# Minimum direct gap and electron affinity of films with (10-11) faces from calculation

I ran PBE calculations in GPAW 26.7.0 for 13 films with (10-11) faces, and the table gives the minimum direct gap and electron affinity that came out of them.

\begin{tabular}{lrrrr}
\hline
crystal & crystal structure & film & minimum direct gap (eV) & electron affinity (eV) \\
\hline
Al2O3(10-11) & R-3c & 6.0 Å & 4.79 & 3.33 \\
MgSiO3(10-11) & R-3 & 7.9 Å & 3.13 & 2.39 \\
C(10-11) & P6\_3/mmc & 16.4 Å, H-capped & 2.09 & 0.86 \\
NaSbO3(10-11) & R-3 & 13.5 Å & 1.85 & 4.49 \\
Si(10-11) & R-3 & 5.8 Å, H-capped & 1.54 & 3.55 \\
ZnSnO3(10-11) & R-3 & 8.9 Å & 1.29 & 5.57 \\
BaAg2S2(10-11) & P-3m1 & 13.5 Å & 0.91 & 3.87 \\
Ge(10-11) & P6\_3/mmc & 7.8 Å, H-capped & 0.88 & 3.75 \\
BaCd2As2(10-11) & P-3m1 & 3.5 Å & 0.88 & 3.03 \\
CaZn2Sb2(10-11) & P-3m1 & 10.4 Å & 0.78 & 3.63 \\
CaZn2As2(10-11) & P-3m1 & 12.9 Å & 0.75 & 3.87 \\
BaCd2Sb2(10-11) & P-3m1 & 11.2 Å & 0.73 & 3.30 \\
Hf2P2S(10-11) & P-3m1 & 6.2 Å & 0.56 & 3.32 \\
\hline
\end{tabular}

The largest minimum direct gap in the table belongs to Al2O3(10-11), at 4.79 eV, and the smallest to Hf2P2S(10-11), at 0.56 eV. The electron affinity and the minimum direct gap do not appear to be related in any clear way here.